**Crystals that contain bromine: linear thermal expansion coefficient at 300 K, longitudinal speed of sound and formation energy**

The table below gathers 11 crystals that contain bromine and gives their linear thermal expansion coefficient at 300 K, longitudinal speed of sound and formation energy, all calculated with PET-OMAD-S in UPET.

| crystal | structure | linear thermal expansion at 300 K (×10⁻⁶/K) | longitudinal speed of sound (km/s) | formation energy (eV/atom) |
|---|---|---|---|---|
| Cu4I3Br | P-43m | 15.1 | 3.44 | −0.257 |
| K2PdBr4 | P4/mmm | 48.9 | 2.40 | −1.267 |
| Sr4H4Br3Cl | I4mm | 25.7 | 3.92 | −1.533 |
| Sr2H2BrCl | P4mm | 25.4 | 4.00 | −1.564 |
| Ca2PBr | R-3m | 22.9 | 4.71 | −1.638 |
| Rb4I3Br | Pm-3m | 52.9 | 2.21 | −1.654 |
| Na4Br3Cl | Pm-3m | 41.9 | 3.59 | −1.697 |
| K2IBr | P4/mmm | 42.6 | 2.68 | −1.697 |
| Rb2IBr | P4/mmm | 40.2 | 2.40 | −1.709 |
| CsK3Br4 | Pm-3m | 42.7 | 2.72 | −1.826 |
| RbBr | rock salt | 43.6 | 2.51 | −1.844 |

The linear thermal expansion coefficient at 300 K spans a range from 15.1 ×10⁻⁶/K for Cu4I3Br up to 52.9 ×10⁻⁶/K for Rb4I3Br. There is a general trend linking the two properties. Crystals whose linear thermal expansion coefficient at 300 K is larger mostly have a longitudinal speed of sound that is lower. The comparison between CsK3Br4 and Rb2IBr breaks the pattern. The linear thermal expansion coefficient at 300 K is 42.7 ×10⁻⁶/K for CsK3Br4 and 40.2 ×10⁻⁶/K for Rb2IBr, but the longitudinal speed of sound of CsK3Br4, 2.72 km/s, is higher than the 2.40 km/s found for Rb2IBr. Likewise, the linear thermal expansion coefficient at 300 K of Sr4H4Br3Cl is larger than that of Cu4I3Br, 25.7 ×10⁻⁶/K against 15.1 ×10⁻⁶/K, and still its longitudinal speed of sound is higher, with 3.92 km/s for Sr4H4Br3Cl compared with 3.44 km/s for Cu4I3Br.